## Calculated effective hole mass, maximum zone-centre phonon frequency without LO shift and lattice parameter c of crystals of space group I-42d

The table lists the calculated effective hole mass, maximum zone-centre phonon frequency without LO shift and lattice parameter c of 6 crystals of space group I-42d, obtained at the PBE level with GPAW 26.7.0.

```
crystal  hole mass (mₑ)  max. phonon at Γ, no LO shift (cm⁻¹)  c (Å)
LiGaS2            0.588                                367.44  10.45
MgSiAs2           0.202                                378.88  10.83
LiInS2            0.602                                359.98  11.30
CdSiAs2           0.077                                368.80  11.11
LiGaTe2           0.342                                304.25  11.99
AlAgTe2           0.241                                301.96  12.24
```

No crystal in the table exceeded the maximum zone-centre phonon frequency without LO shift of MgSiAs2, which came to 378.88 cm⁻¹, and none fell below the 301.96 cm⁻¹ of AlAgTe2. Where the lattice parameter c was larger, the maximum zone-centre phonon frequency without LO shift was usually lower. Not every pair followed this tendency. MgSiAs2 had the larger lattice parameter c (10.83 Å against 10.45 Å for LiGaS2), yet its maximum zone-centre phonon frequency without LO shift was higher: 378.88 cm⁻¹ against 367.44 cm⁻¹.